Computed elastic constant C12, minimum optical phonon frequency, volume per atom and entropy at 298 K across crystals that contain phosphorus

This table summarizes elastic constant C12, minimum optical phonon frequency, volume per atom and entropy at 298 K of 14 crystals that contain phosphorus, as computed at the PET-OMAD-S level with UPET 0.3.1.

| crystal | structure | C12 (GPa) | min. optical phonon at Γ (cm⁻¹) | volume per atom (Å³) | entropy at 298 K (J/(K·mol of atoms)) |
|---|---|---|---|---|---|
| BPO4 | I-4 | -39 | 223.14 | 10.7 | 10.8 |
| Ru2P | antifluorite | 119 | 191.44 | 13.7 | 26.8 |
| InB3P4 | I-42m | 82 | 157.26 | 14.3 | 16.0 |
| AlB2AsP2 | I-4m2 | 44 | 144.56 | 14.9 | 16.6 |
| MoP | I4_1md | 198 | 143.41 | 14.2 | 22.2 |
| Li3P | P6_3/mmc | 22 | 125.38 | 14.3 | 19.7 |
| Ga2PN | R3m | 64 | 95.31 | 15.5 | 22.7 |
| AlGaBP3 | P3m1 | 56 | 79.58 | 17.2 | 20.4 |
| BiPO4 | I4_1/a | 138 | 77.16 | 11.7 | 19.6 |
| AlInP2 | R3m | 50 | 68.77 | 22.8 | 26.9 |
| Ga2SbP | I-42d | 45 | 68.22 | 23.8 | 32.9 |
| Al3GaAs3P | R3m | 44 | 54.58 | 22.2 | 27.7 |
| AlGa2SbP2 | P3m1 | 46 | 52.72 | 22.7 | 29.4 |
| NaSnP | P6_3mc | 19 | 35.10 | 25.0 | 37.1 |

In general, minimum optical phonon frequency falls as entropy at 298 K rises in this set. For Ru2P and BiPO4, the trend is reversed: 26.8 J/(K·mol of atoms) against 19.6 J/(K·mol of atoms) in entropy at 298 K, but 191.44 cm⁻¹ against 77.16 cm⁻¹ in minimum optical phonon frequency, so the minimum optical phonon frequency of Ru2P is higher.